## Crystals that contain selenium: minimum optical phonon frequency, volume per atom, density and longitudinal speed of sound

Using the unnamed code with rVV10, we calculated the minimum optical phonon frequency, volume per atom, density and longitudinal speed of sound of 6 crystals that contain selenium. The results are tabulated here.

```json
[
  {"crystal": "Sc2Se3", "structure": "Pnma", "min. optical phonon at Γ (cm⁻¹)": 56, "volume per atom (Å³)": 21.8, "density (g/cm³)": 5.0, "longitudinal speed of sound (km/s)": 4.88},
  {"crystal": "PdSe2", "structure": "Pbca", "min. optical phonon at Γ (cm⁻¹)": 65, "volume per atom (Å³)": 21.2, "density (g/cm³)": 6.9, "longitudinal speed of sound (km/s)": 3.87},
  {"crystal": "PdSeS", "structure": "P2_1/c", "min. optical phonon at Γ (cm⁻¹)": 30, "volume per atom (Å³)": 21.3, "density (g/cm³)": 5.7, "longitudinal speed of sound (km/s)": 3.54},
  {"crystal": "As4Te4SeS", "structure": "P2/m", "min. optical phonon at Γ (cm⁻¹)": -32, "volume per atom (Å³)": 27.4, "density (g/cm³)": 5.6, "longitudinal speed of sound (km/s)": 3.48},
  {"crystal": "Sb4TeSe5", "structure": "Cm", "min. optical phonon at Γ (cm⁻¹)": 38, "volume per atom (Å³)": 29.3, "density (g/cm³)": 5.7, "longitudinal speed of sound (km/s)": 3.41},
  {"crystal": "Sb4Te4SeS", "structure": "P2/m", "min. optical phonon at Γ (cm⁻¹)": 41, "volume per atom (Å³)": 31.6, "density (g/cm³)": 5.8, "longitudinal speed of sound (km/s)": 3.29}
]
```

A higher longitudinal speed of sound mostly goes with a smaller volume per atom, though not in every case. This does not hold for Sc2Se3 and PdSe2: Sc2Se3 has the higher longitudinal speed of sound (4.88 km/s against 3.87 km/s), but its volume per atom is larger (21.8 Å³ against 21.2 Å³). The highest longitudinal speed of sound in the table belongs to Sc2Se3 (4.88 km/s), the lowest to Sb4Te4SeS (3.29 km/s). In the table below, imaginary phonon frequencies are listed as negative values. Their presence shows that the structure, as given, is not stable.